## Exercise: Fermi velocity and density of states near the Fermi level of crystals of space group P4/mmm

Below are 13 crystals of space group P4/mmm. Their Fermi velocity and density of states near the Fermi level were computed at the LDA level with SIESTA 5.4.2. All crystal structures had been optimized with PBE before the calculations. One column is not a calculated result. The mean atomic mass follows from the formula of each crystal.

```
crystal	mean Fermi velocity (×10⁵ m/s)	mean atomic mass (u)	DOS within 0.2 eV of the Fermi level (states/eV per atom)
InAu	12.00	156	0.30
InAg	11.83	111	0.36
InCu	11.46	89	0.36
InSn	11.11	117	0.49
ZrTaC2	7.37	74	0.29
RuMo	5.84	99	1.10
Co2IrRu	3.61	103	1.47
Al2CoRh	3.10	54	0.44
Fe2PdRh	3.05	80	1.11
Fe2PdIr	2.99	103	1.16
Ti2AlRh	2.81	56	1.11
TaRuC2	2.49	77	0.81
Ti2AlRu	2.14	56	1.04
```

Of all the crystals, InAu has the highest Fermi velocity, with 12.00 ×10⁵ m/s. At the other end stands Ti2AlRu, with 2.14 ×10⁵ m/s. Compare any two crystals in the table. In most cases, the one with the higher Fermi velocity also has the higher mean atomic mass.

An exception to the trend: ZrTaC2 has a higher Fermi velocity than Fe2PdIr (7.37 ×10⁵ m/s against 2.99 ×10⁵ m/s), but a lower mean atomic mass (74 u against 103 u). Split the table into two groups. The 4 crystals that contain indium have a mean Fermi velocity of 11.60 ×10⁵ m/s. The others have a mean of 3.71 ×10⁵ m/s. Take InCu 11.46 ×10⁵ m/s, InAg 11.83 ×10⁵ m/s, InAu 12.00 ×10⁵ m/s. From one member to the next, a single element is replaced by the one below it in its group. Each step increases the Fermi velocity. Compare InAu and InAg. Their Fermi velocities are nearly equal, 12.00 ×10⁵ m/s and 11.83 ×10⁵ m/s. Their mean atomic masses differ clearly, 156 u against 111 u.